The table below lists the electron affinity, surface energy and band gap of 8 films that contain lithium, all calculated with PBEsol in GPAW 26.7.0.

```
crystal           crystal structure    film  electron affinity (eV)  surface energy (J/m²)  band gap (eV)
LiTeH(110)                   Pmc2_1   7.4 Å                    2.48                   0.16          2.651
Na3Li3I2Cl4(110)               P2/m   6.9 Å                    2.05                   0.18          4.074
LiAsSe2(010)                     Cc  13.5 Å                    4.62                   0.21          0.600
LiGaTe2(11-20)                  R3m   6.5 Å                    4.38                   0.25          1.039
LiSbTe2(10-10)                P-3m1  14.8 Å                    4.17                   0.34          0.797
LiScS2(11-20)                 P-6m2   8.7 Å                    3.62                   0.45          1.509
Li3AuS2(010)                   Ibam  11.2 Å                    2.11                   0.57          2.061
LiBC(11-20)                P6_3/mmc   8.2 Å                    3.42                   2.95          1.204
```

Of all the crystals here, Na3Li3I2Cl4(110) has the smallest electron affinity, 2.05 eV, and LiAsSe2(010) the largest, 4.62 eV. As a rule, though with exceptions, the band gap is smaller where the electron affinity is larger. This does not hold for LiTeH(110) and Li3AuS2(010), though: the electron affinity of LiTeH(110) is larger (2.48 eV compared with 2.11 eV), yet its band gap is larger than that of Li3AuS2(010) (2.651 eV compared with 2.061 eV).